We calculate the net spin moment per atom, formation energy and volume per atom of 7 crystals that contain lead. We use PBE and run the calculations in VASP 6.6.1. The table below shows the results.

```
crystal    structure  net moment per atom (μB)  formation energy (eV/atom)  volume per atom (Å³)
K4Co7Pb2        R-3m                     0.000                       0.560                 25.86
Mn21Pb2B6      Fm-3m                     0.793                      -0.030                 10.73
Cs3NiPb4        Cmcm                     0.000                      -0.093                 41.35
Mn2Pb2AsP       P4mm                     0.001                      -0.098                 21.07
VPbAsN          P3m1                     0.272                      -0.157                 19.10
Lu5NiPb3    P6_3/mcm                     0.000                      -0.476                 25.47
MnCdPb2O4     P4/mmm                     0.000                      -1.072                 16.51
```

Mn21Pb2B6 shows the smallest volume per atom, 10.73 Å³. Cs3NiPb4 shows the largest, 41.35 Å³. The table shows a trend. The net spin moment per atom is usually smaller in crystals whose volume per atom is larger.

MnCdPb2O4 has a volume per atom of 16.51 Å³ and a net spin moment per atom of 0.000 μB. Mn2Pb2AsP has a larger volume per atom, 21.07 Å³. Its net spin moment per atom, 0.001 μB, is nonetheless larger. This pair goes against the trend. Group the crystals. Those that contain manganese (3 of them) average 16.10 Å³ in volume per atom. The remaining ones average 27.95 Å³. PBE usually gives volumes slightly larger than measured ones. So its densities come out slightly too low.